### Ionisation energy and electron affinity for a set of films with (010) faces that contain oxygen

For 6 films with (010) faces that contain oxygen, the ionisation energy and electron affinity given here were calculated with PBE+D3, using SIESTA 5.4.2. The structural parameters on which these values rest were obtained in an earlier relaxation with PBEsol.

| crystal | crystal structure | film | ionisation energy (eV) | electron affinity (eV) |
|---|---|---|---|---|
| Ge2N2O(010) | Cmc2_1 | 5.8 Å | 6.30 | 4.7 |
| Mg4CdO5(010) | Immm | 8.7 Å | 4.77 | 2.5 |
| SbPO4(010) | P2_1/m | 14.6 Å | 6.78 | 3.2 |
| LaBO3(010) | Pnma | 5.1 Å | 6.07 | 2.3 |
| Li2ZnGeO4(010) | C2/m | 7.3 Å | 5.77 | 3.4 |
| SiO2(010) | Cc | 4.4 Å | 8.32 | 2.7 |

The values of the electron affinity and of the ionisation energy appear largely unrelated in the present selection. The highest ionisation energy in the table belongs to SiO2(010) (8.32 eV), the lowest to Mg4CdO5(010) (4.77 eV).